## Point defects in crystals that contain silicon and their distance to the site's neighbours, maximum atomic spin moment, change in volume per atom and maximum gap near the Fermi level

We calculated the distance to the site's neighbours, maximum atomic spin moment, change in volume per atom and maximum gap near the Fermi level of 8 point defects in crystals that contain silicon with r2SCAN, using VASP, and collected the results in the table.

\begin{tabular}{lrrrrrr}
\hline
crystal & crystal structure & defect & mean distance to neighbours (Å) & max. spin moment of an atom (μB) & change in volume (\%) & max. gap near the Fermi level (eV) \\
\hline
Hf2Si3C5 & R3m & V-doped, cell of 30 atoms & 1.96 & 0.572 & -2.45 & 0.40 \\
HfSiC2 & R3m & Ta-doped, cell of 28 atoms & 2.05 & 0.106 & -0.90 & 1.42 \\
Hf2SiSnO8 & I-4m2 & V-doped, cell of 24 atoms & 1.92 & 1.112 & -2.61 & 1.14 \\
HfSiO4 & I4\_1/amd & 16.7\% Al & 1.72 & 0.115 & 1.22 & 5.79 \\
SiO2 & I-42d & F-doped, cell of 24 atoms & 1.88 & 0.160 & 4.29 & 4.82 \\
Al2SiO5 & Pnma & P-doped, cell of 32 atoms & 2.09 & 0.383 & 5.07 & 2.38 \\
AlAgSiO4 & I-4 & Ga-doped, cell of 35 atoms & 1.83 & 0.118 & 0.15 & 2.58 \\
Si3N4 & Fd-3m & 3.12\% C & 1.89 & 0.282 & 0.61 & 3.02 \\
\hline
\end{tabular}

Start with the extremes: the maximum gap near the Fermi level is largest for HfSiO4 with 16.7% Al, at 5.79 eV, and smallest for V-doped Hf2Si3C5, at 0.40 eV. In most cases a crystal with a larger maximum gap near the Fermi level than another also has a larger change in volume per atom. An exception is HfSiO4 with 16.7% Al: its maximum gap near the Fermi level is larger than that of P-doped Al2SiO5 (5.79 eV against 2.38 eV), yet its change in volume per atom is smaller (1.22 % against 5.07 %). The 5 crystals that contain oxygen have a mean maximum gap near the Fermi level of 3.34 eV, the others one of 1.61 eV.